Using UPET with PET-OMat-S, we calculated the formation energy, volume per atom and bulk modulus of 14 crystals of space group C222. Here are the numbers.

```
crystal	formation energy (eV/atom)	volume per atom (Å³)	bulk modulus (GPa)
TaNb2Si6	-0.5170	14.8	175
Nb2VSi6	-0.4988	14.2	171
Ti2VMoSi8	-0.5234	13.6	166
TiVSi3Ge	-0.4378	14.0	150
Hf3TaSi8	-0.4661	15.8	146
Hf3NbSi8	-0.4874	15.8	143
Hf3VSi8	-0.4367	15.4	142
TaV2Ge6	-0.1730	15.4	141
Zr3HfSi4Ge4	-0.5214	17.4	118
AuPtGe8	-0.0014	19.1	73
Al3As2P	-0.5251	22.6	72
Al4GaInAs6	-0.4059	24.5	62
MgZn4CdSe2S4	-0.8431	22.8	59
ZnCdHgSe3	-0.4935	28.0	47
```

The highest bulk modulus in the table belongs to TaNb2Si6 (175 GPa), and the lowest to ZnCdHgSe3 (47 GPa). Broadly speaking, the crystals whose bulk modulus is higher are the ones whose volume per atom is smaller. The trend does not hold for TaNb2Si6 and Ti2VMoSi8. The bulk modulus is 175 GPa for TaNb2Si6 and 166 GPa for Ti2VMoSi8, while the volume per atom is 14.8 Å³ for TaNb2Si6, which is larger than the 13.6 Å³ of Ti2VMoSi8. We can follow one group of the periodic table in the series Hf3VSi8 142 GPa, Hf3NbSi8 143 GPa, Hf3TaSi8 146 GPa. With each step down, the bulk modulus rises. The 8 crystals that contain silicon have a mean bulk modulus of 151 GPa, compared with 76 GPa for the others. Calculations of this kind do not show whether all of these crystals can be made, and some of them exist only on paper.